Calculated density and maximum zone-centre phonon frequency without LO shift for crystals of space group P3m1 that contain sulfur

We calculated density and maximum zone-centre phonon frequency without LO shift for 10 crystals of space group P3m1 that contain sulfur. All values come from PET-MAD-S 1.6 calculations carried out in UPET.

```json
[
  {"crystal": "Cd2PbSeS2", "density (g/cm³)": 5.39, "max. phonon at Γ, no LO shift (cm⁻¹)": 286.0},
  {"crystal": "BeHgS2", "density (g/cm³)": 5.79, "max. phonon at Γ, no LO shift (cm⁻¹)": 598.9},
  {"crystal": "Hg2PbSeS2", "density (g/cm³)": 6.86, "max. phonon at Γ, no LO shift (cm⁻¹)": 265.3},
  {"crystal": "CdHg2Te2S", "density (g/cm³)": 6.91, "max. phonon at Γ, no LO shift (cm⁻¹)": 236.2},
  {"crystal": "Mg6TeSeS4", "density (g/cm³)": 2.67, "max. phonon at Γ, no LO shift (cm⁻¹)": 403.4},
  {"crystal": "Cd3TeSeS", "density (g/cm³)": 5.38, "max. phonon at Γ, no LO shift (cm⁻¹)": 264.1},
  {"crystal": "HgPbS2", "density (g/cm³)": 6.37, "max. phonon at Γ, no LO shift (cm⁻¹)": 263.4},
  {"crystal": "Hg4Te2SeS", "density (g/cm³)": 7.66, "max. phonon at Γ, no LO shift (cm⁻¹)": 231.3},
  {"crystal": "CdHg3S4", "density (g/cm³)": 6.74, "max. phonon at Γ, no LO shift (cm⁻¹)": 285.6},
  {"crystal": "Zn2PbSeS2", "density (g/cm³)": 5.34, "max. phonon at Γ, no LO shift (cm⁻¹)": 312.4}
]
```

In density, the table spans from Mg6TeSeS4, at 2.67 g/cm³, up to Hg4Te2SeS, at 7.66 g/cm³. In most pairs of crystals, the one with the higher density has the lower maximum zone-centre phonon frequency without LO shift. A departure from this pattern is seen for BeHgS2 and Cd3TeSeS. Their densities are 5.79 g/cm³ and 5.38 g/cm³, so BeHgS2 has the higher density, but the maximum zone-centre phonon frequencies without LO shift are 598.9 cm⁻¹ and 264.1 cm⁻¹, so the maximum zone-centre phonon frequency without LO shift of BeHgS2 is higher. In the series Zn2PbSeS2 5.34 g/cm³, Cd2PbSeS2 5.39 g/cm³, Hg2PbSeS2 6.86 g/cm³, only one element changes, moving down a group of the periodic table, and the density rises at each step.